I ran AM05 calculations in SIESTA for 11 crystals that contain zirconium, and the table collects the resulting density and mean nearest-neighbour distance. No calculation lies behind the mean atomic mass. The formula fixes it.

```
crystal	structure	density (g/cm³)	mean atomic mass (u)	mean nearest-neighbour distance (Å)
ZrSiGe2O8	P3m1	2.420	32.7	1.7085
ZrTiO4	Pmma	4.378	33.8	1.9832
BaSr2Zr3O9	P4/mmm	5.646	48.7	2.2394
ZrS	WC type	5.917	61.6	2.6126
ZrHfO4	I-4m2	6.553	55.6	2.0619
ZrHfTi2O8	Amm2	6.555	41.1	1.9805
ZrHfSiGeO8	I-4	6.849	41.5	1.7985
Zr2Nb2N3	I4/mmm	7.731	58.6	2.1699
ZrHfTi2Nb2N6	P3m1	8.364	52.9	2.1701
ZrWN2	P-6	10.898	75.8	2.0897
ZrHf5N6	C2/m	12.867	89.0	2.2422
```

If I sort the table by density, ZrHf5N6 comes out on top at 12.867 g/cm³ and ZrSiGe2O8 at the bottom at 2.420 g/cm³. Crystals with a higher density mostly turn out to have a higher mean atomic mass as well. The rule does not hold for ZrHfSiGeO8 compared with ZrS. Its density is higher (6.849 g/cm³ versus 5.917 g/cm³), but its mean atomic mass is lower (41.5 u versus 61.6 u). I find the comparison between ZrS and ZrHfSiGeO8 instructive. ZrS has the heavier atoms, but each takes up 17.30 Å³, against 10.07 Å³ in ZrHfSiGeO8. Since density is the mean atomic mass divided by the volume per atom, that larger volume is what makes ZrS the less dense crystal.